For 9 crystals of space group I4/mmm that contain tin, the band gaps were calculated with HSE06@PBE using GPAW. The results are collected in the following table. The structures used here are those obtained from a relaxation with PBE. The column for mean atomic mass requires no calculation of the kind described above. It is determined by the formula.

<table>
<tr><th>crystal</th><th>band gap (eV)</th><th>mean atomic mass (u)</th></tr>
<tr><td>Sr2HgSn</td><td>0.51</td><td>123.64</td></tr>
<tr><td>Cs2SnI4Br2</td><td>1.14</td><td>116.88</td></tr>
<tr><td>Ge2SnTe3</td><td>0.33</td><td>107.80</td></tr>
<tr><td>Ca2HgSn</td><td>0.28</td><td>99.86</td></tr>
<tr><td>Cs4CaSn2PbBr12</td><td>1.86</td><td>98.76</td></tr>
<tr><td>SnPb2O4</td><td>3.16</td><td>85.30</td></tr>
<tr><td>Ba2SrHf4SnO12</td><td>4.68</td><td>69.35</td></tr>
<tr><td>Sr2SnO4</td><td>4.15</td><td>51.14</td></tr>
<tr><td>Cd2SnF6</td><td>2.75</td><td>50.84</td></tr>
</table>

The largest band gap in the table belongs to Ba2SrHf4SnO12, at 4.68 eV. The smallest belongs to Ca2HgSn, at 0.28 eV. Crystals with a larger band gap tend to have a lower mean atomic mass. Comparing Sr2HgSn with Ca2HgSn gives a counterexample. The band gap is larger for Sr2HgSn (0.51 eV against 0.28 eV), while the mean atomic mass is higher (123.64 u against 99.86 u). Averaged over the 3 crystals that contain oxygen, the band gap is 4.00 eV. For the others the average is 1.15 eV.